### Calculated volume per atom, density of states near the Fermi level and density, crystals that contain nitrogen

The following table holds volume per atom, density of states near the Fermi level and density of 12 crystals that contain nitrogen, as computed with LDA in SIESTA. The mean atomic mass follows from the formula of each crystal and is no output of the calculations.

```
crystal    structure  volume per atom (Å³)  DOS within 0.2 eV of the Fermi level (states/eV per atom)  density (g/cm³)  mean atomic mass (u)
V3CN2           Amm2                  9.11                                                        0.3              5.9                    32
AlGa3P2N2         Cm                 14.99                                                        0.0              4.5                    41
GaBAsN          Pmm2                 13.24                                                        0.4              5.3                    42
Nb2VN3         P-6m2                  9.83                                                        0.2              7.9                    46
Zr4TiN5         R-3m                 11.16                                                        0.3              7.2                    48
ZrMoN2         P-3m1                 10.73                                                        0.3              8.3                    54
MoN           I4/mmm                 11.19                                                        0.4              8.2                    55
Zr4HfN5         R-3m                 11.55                                                        0.3              8.8                    61
HfTiCN           R3m                 10.52                                                        0.3             10.0                    63
ZrHfN2        P4/mmm                 11.40                                                        0.3             10.8                    74
Hf2NO           R-3m                 11.17                                                        0.4             14.4                    97
Ta3CN2          Amm2                 11.25                                                        0.2             14.3                    97
```

AlGa3P2N2 has the largest volume per atom in the table, at 14.99 Å³, and V3CN2 the smallest, at 9.11 Å³. The volume per atom and the mean atomic mass vary here without any clear connection. Averaged over the 3 crystals that contain carbon, the volume per atom is 10.29 Å³, against 11.70 Å³ for the rest. The volume per atom hardly separates Zr4TiN5 (11.16 Å³) from Ta3CN2 (11.25 Å³). The mean atomic mass does, with 48 u against 97 u.